For 8 crystals of space group P2_1/m, the mean nearest-neighbour distance and density were calculated with PBEsol, using VASP, and are given in the following table.

| crystal | mean nearest-neighbour distance (Å) | density (g/cm³) |
|---|---|---|
| CuAg2Sn | 2.74 | 9.85 |
| ZrHfS4 | 2.54 | 5.67 |
| FeCo2Pd | 2.46 | 9.86 |
| HfPt2Si | 2.45 | 14.86 |
| MnRuP2 | 2.28 | 7.52 |
| ZrHfTiN3 | 2.19 | 9.17 |
| Hf2N2O | 2.05 | 10.99 |
| ZrNbO4 | 2.05 | 6.41 |

With respect to the density, the extremes are HfPt2Si at 14.86 g/cm³ and ZrHfS4 at 5.67 g/cm³. The mean nearest-neighbour distance gives no reliable indication of the density in this set.

With almost equal mean nearest-neighbour distance, at 2.46 Å for FeCo2Pd and 2.45 Å for HfPt2Si, the two crystals differ distinctly in density, at 9.86 g/cm³ and 14.86 g/cm³ respectively. Averaged over the 3 crystals that contain zirconium, the density is 7.08 g/cm³, compared with 10.62 g/cm³ for the others.